## Table of basal-plane Drude plasma energy, density of states near the Fermi level and basal-plane product of resistivity and mean free path for crystals of the WC type

Calculations with PBEsol in FLEUR MaX-R8.1 give the basal-plane Drude plasma energy, density of states near the Fermi level and basal-plane product of resistivity and mean free path of the 6 crystals of the WC type shown in the table. All structures are those obtained by prior relaxation with PBE.

```
crystal  basal-plane Drude plasma energy (eV)  DOS within 0.2 eV of the Fermi level (states/eV per atom)  basal-plane product of resistivity and mean free path (×10⁻¹⁶ Ω m²)
LiIr                                     8.53                                                      0.649                                                                5.359
IrRu                                     7.96                                                      0.958                                                                5.192
LiPt                                     7.87                                                      0.312                                                                7.360
AlAg                                     6.89                                                      0.256                                                               12.190
AlCu                                     6.29                                                      0.245                                                               12.677
NbN                                      1.66                                                      0.117                                                               55.075
```

Ordering the crystals by basal-plane product of resistivity and mean free path gives exactly the reverse of their order by density of states near the Fermi level. Of the crystals listed, IrRu has the highest density of states near the Fermi level (0.958 states/eV per atom) and NbN the lowest density of states near the Fermi level (0.117 states/eV per atom).